Crystals of space group Pmc2_1: band gaps

The table lists band gaps for 6 crystals of space group Pmc2_1, calculated with r2SCAN in GPAW. Atomic positions and cells were first relaxed with rev-vdW-DF2. The mean atomic mass is not a calculated result. It follows from the formula.

| crystal | band gap (eV) | mean atomic mass (u) |
|---|---|---|
| GeSnTeSe | 0.5 | 99 |
| Sn2SeS | 0.8 | 87 |
| Ge4Se3S | 0.9 | 70 |
| Ge2SeS | 1.1 | 64 |
| WCl2O2 | 2.2 | 57 |
| MoCl2O2 | 2.2 | 40 |

The 3 crystals that contain germanium have a mean band gap of 0.8 eV, the others one of 1.7 eV. A lower mean atomic mass is mostly found in crystals whose band gap is larger.